For 10 crystals that contain silver, the table gives the Fermi velocity and density of states near the Fermi level. These are calculated values, obtained with MS2 in GPAW. Be aware that the structures were not relaxed with the same method. The relaxation was done earlier with PBEsol. The mean atomic mass column is derived from the formula and is not a computed property.

| crystal | mean atomic mass (u) | mean Fermi velocity (×10⁵ m/s) | DOS within 0.2 eV of the Fermi level (states/eV per atom) |
|---|---|---|---|
| AlNi2Ag (Heusler) | 63.06 | 5.00 | 0.59 |
| Ni2AgSn (Heusler) | 85.99 | 6.67 | 0.53 |
| AlCuAg (P3m1) | 66.13 | 9.29 | 0.30 |
| GaCuAg (I4mm) | 80.38 | 11.41 | 0.24 |
| TiAgPd2 (Heusler) | 92.14 | 3.96 | 0.87 |
| InAg (WC type) | 111.34 | 11.40 | 0.27 |
| InCuAg (I4mm) | 95.41 | 12.11 | 0.24 |
| CuAg2Sn (Heusler) | 99.50 | 12.27 | 0.21 |
| AlCuAg (I4mm) | 66.13 | 11.13 | 0.22 |
| AlAg (WC type) | 67.43 | 10.14 | 0.23 |

The highest density of states near the Fermi level in the table belongs to TiAgPd2, at 0.87 states/eV per atom. At the other end, CuAg2Sn has the lowest density of states near the Fermi level, at 0.21 states/eV per atom. There is a general tendency for a higher density of states near the Fermi level to go with a lower Fermi velocity. Do not expect it to hold for every pair. There are exceptions, InCuAg among them. Its density of states near the Fermi level (0.24 states/eV per atom) is higher than that of AlCuAg (I4mm) (0.22 states/eV per atom), while its Fermi velocity (12.11 ×10⁵ m/s) is higher than that of AlCuAg (I4mm) (11.13 ×10⁵ m/s). For the 5 entries that contain copper, the density of states near the Fermi level averages 0.24 states/eV per atom. For all other entries the average is 0.50 states/eV per atom.